Below are elastic constant C13 and transverse speed of sound of 11 crystals of four elements. All values come from CHGNet 0.3.0 calculations in the chgnet package.

\begin{tabular}{lrrr}
\hline
crystal & structure & C13 (GPa) & transverse speed of sound (km/s) \\
\hline
La2AlRuO6 & P4/mmm & 145.04 & 2.4 \\
La2TiFeO6 & P4/mmm & 110.46 & 3.0 \\
MnIn2FeO6 & P-6m2 & 99.49 & 2.9 \\
Ba2BiSbO6 & P4/mmm & 82.07 & 2.2 \\
Ba2VBiO6 & P4/mmm & 45.50 & 2.7 \\
KLaSn2O6 & P4/mmm & 92.48 & 3.2 \\
CsGaTc2O6 & P4/mmm & 67.90 & 3.3 \\
K2La2V3O10 & I4/mmm & 50.13 & 2.4 \\
Sr2MnSnO6 & P4/mmm & 76.43 & 3.3 \\
Sr2ZrMnO6 & P4/mmm & 78.19 & 3.5 \\
CuSnPF & P4/mmm & 50.95 & 1.6 \\
\hline
\end{tabular}

The transverse speed of sound ranges from 1.6 km/s for CuSnPF to 3.5 km/s for Sr2ZrMnO6. The elastic constant C13 and the transverse speed of sound show no clear relation in this table.

The mean transverse speed of sound is 3.2 km/s for the 3 crystals that contain manganese and 2.6 km/s for the remainder. For K2La2V3O10 and CuSnPF, the elastic constant C13 is nearly equal (50.13 GPa, 50.95 GPa), whereas the transverse speed of sound is clearly not (2.4 km/s, 1.6 km/s).